### Calculated transverse speed of sound, density and bulk modulus for crystals that contain sulfur

This table gives 8 crystals that contain sulfur with their transverse speed of sound, density and bulk modulus, calculated in UPET with PET-MAD-S 1.6.

| crystal | structure | transverse speed of sound (km/s) | density (g/cm³) | bulk modulus (GPa) |
|---|---|---|---|---|
| Mg2Zn4Se3S3 | P3m1 | 2.5 | 4.01 | 60.86 |
| MgZn2CdSe2S2 | Cmm2 | 2.3 | 4.36 | 60.06 |
| Mg3Zn3Se2S4 | R3 | 2.6 | 3.45 | 61.14 |
| Y4P2SeS2 | P-42m | 1.7 | 3.41 | 51.18 |
| Mg4Te2SeS | Cm | 2.2 | 3.34 | 42.61 |
| Pb4TeSeS2 | P2/m | 1.7 | 7.74 | 48.50 |
| Al2S3 | R-3c | 4.5 | 2.89 | 107.79 |
| Ga2TeS | R-3m | 2.0 | 5.78 | 58.08 |

On the whole, bulk modulus follows transverse speed of sound: the higher the transverse speed of sound, the higher the bulk modulus, with exceptions. Compare Mg4Te2SeS and Y4P2SeS2. Mg4Te2SeS has a higher transverse speed of sound (2.2 km/s vs 1.7 km/s), but its bulk modulus is lower: 42.61 GPa vs 51.18 GPa.